Films that contain silver: computed surface energy and work function

For 19 films that contain silver, the surface energy and work function were calculated with LDA using VASP 6.6.1, and the results are collected in the following table.

```
crystal          crystal structure    film  surface energy (J/m²)  work function (eV)
AgW2(001)                     Fmmm  13.9 Å                   4.15                 5.9
TiAg(110)                   P4/nmm   8.0 Å                   1.97                 4.3
YAg2(100)                   I4/mmm   7.3 Å                   1.59                 3.6
Ti2InAg(110)                  P4mm   7.0 Å                   1.50                 4.4
Ag3Au(001)                    C2/m  14.7 Å                   1.31                 5.0
Al2CuAg(110)                  P4mm   4.0 Å                   1.29                 4.6
SrAg2Si2(100)               I4/mmm   4.3 Å                   1.18                 3.9
LiAg3(100)                  I4/mmm   3.9 Å                   1.14                 4.4
Li2AgPd(110)               Heusler   6.3 Å                   1.07                 4.0
Ag2F(11-20)              CdI2 type   4.3 Å                   1.06                 4.8
SrCuAgSi(11-20)                R3m   8.4 Å                   1.04                 3.8
LiAg2(001)                    P2/m   6.7 Å                   1.04                 4.3
MgAg(10-10)                   R-3m   3.4 Å                   0.98                 4.0
Al5Ag(001)                    P2/m  20.8 Å                   0.96                 4.2
Ag3Sn(100)                    Pmmn   4.7 Å                   0.90                 4.8
AgAu2Sn(11-20)               P-6m2   6.2 Å                   0.89                 4.8
AgSe(010)                     C2/c   4.1 Å                   0.82                 5.4
InCdAg(110)                   Fmmm   9.3 Å                   0.82                 4.5
InAg2(11-20)                   R3m   7.6 Å                   0.81                 4.4
```

Among these crystals, the highest surface energy belongs to AgW2(001) (4.15 J/m²) and the lowest surface energy to InAg2(11-20) (0.81 J/m²). Judging from these values, surface energy and work function are not related in any evident manner. For Ag2F(11-20), the surface energy is 1.06 J/m² and the work function is 4.8 eV. For SrCuAgSi(11-20), the surface energy is nearly the same at 1.04 J/m², while the work function is clearly different at 3.8 eV.